For 13 point defects in crystals that contain lead, the outward shift of the neighbours and maximum shift of a host atom given below were calculated with PET-OMat-S using UPET 0.3.1.

| crystal | crystal structure | defect | mean outward shift of neighbours (Å) | max. shift of a host atom (Å) |
|---|---|---|---|---|
| Pb4SeS3 | Pm-3m | Se-on-S antisite, cell of 32 atoms | 0.05 | 0.049 |
| PbSe | rock salt | Pb vacancy, cell of 31 atoms | 0.05 | 0.068 |
| TaFePb2O6 | Fm-3m | Pb vacancy, cell of 39 atoms | 0.07 | 0.070 |
| SnPb4TeSe4 | Cm | Pb-on-Se antisite (site 2 of 4), cell of 30 atoms | 0.07 | 0.081 |
| Mg2Pb2Se3S | Cm | Se-on-S antisite (next to 2 Mg and 4 Pb), cell of 32 atoms | 0.04 | 0.108 |
| Si5PbC6 | Cm | C vacancy (site 5 of 6), cell of 23 atoms | 0.08 | 0.113 |
| CaNi4Si2Pb | P-6m2 | Pb vacancy, cell of 31 atoms | 0.05 | 0.141 |
| KPb2 | cubic Laves | Pb vacancy, cell of 23 atoms | 0.11 | 0.154 |
| Pb7TeSe5S | R3m | Se vacancy (site 1 of 5), cell of 41 atoms | 0.19 | 0.199 |
| Sn3Pb5Se8 | P2/m | Se vacancy (site 3 of 5), cell of 31 atoms | -0.04 | 0.259 |
| Au2Pb | cubic Laves | Pb vacancy, cell of 23 atoms | -0.06 | 0.262 |
| MgPbTeSe | R3m | Te-on-Pb antisite, cell of 28 atoms | 0.04 | 0.391 |
| HgPbS2 | R3m | Hg vacancy, cell of 27 atoms | 0.15 | 1.383 |

The outward shift of the neighbours and the maximum shift of a host atom vary here without a clear connection. The 4 crystals that contain sulfur have a mean outward shift of the neighbours of 0.11 Å, the others one of 0.04 Å. The Se vacancy in Pb7TeSe5S has the largest outward shift of the neighbours in the table, 0.19 Å, and the Pb vacancy in Au2Pb the smallest, -0.06 Å.